On the mean nearest-neighbour distance, band gap and ionisation energy of films with (110) faces

Using SIESTA with PBEsol+D3, the mean nearest-neighbour distance, band gap and ionisation energy were computed for 9 films with (110) faces. The table below summarises the results.

| crystal | crystal structure | film | mean nearest-neighbour distance (Å) | band gap (eV) | ionisation energy (eV) |
|---|---|---|---|---|---|
| In2Ge2O7(110) | C2/m | 10.6 Å | 1.850 | 1.5 | 7.3 |
| ZnO(110) | zinc blende | 4.8 Å | 1.899 | 1.8 | 5.6 |
| ZnS(110) | zinc blende | 5.8 Å | 2.286 | 2.5 | 6.0 |
| Sn2IF3(110) | Cmcm | 4.1 Å | 2.319 | 2.9 | 5.7 |
| GaCuSe2(110) | I-42d | 4.0 Å | 2.370 | 2.0 | 5.5 |
| AlAs(110) | zinc blende | 22.3 Å | 2.454 | 0.9 | 5.3 |
| CdTe(110) | zinc blende | 13.8 Å | 2.770 | 1.4 | 5.3 |
| RbCl(110) | CsCl type | 16.5 Å | 3.334 | 4.7 | 5.1 |
| RbI(110) | CsCl type | 15.4 Å | 3.752 | 3.3 | 4.8 |

- The ionisation energy ranged from 4.8 eV for RbI(110) to 7.3 eV for In2Ge2O7(110).
- The table showed a tendency for the mean nearest-neighbour distance to be smaller in crystals where the ionisation energy was higher.
- This tendency did not hold for ZnS(110) and ZnO(110). Although ZnS(110) had the higher ionisation energy (6.0 eV against 5.6 eV), its mean nearest-neighbour distance of 2.286 Å was larger than the 1.899 Å of ZnO(110).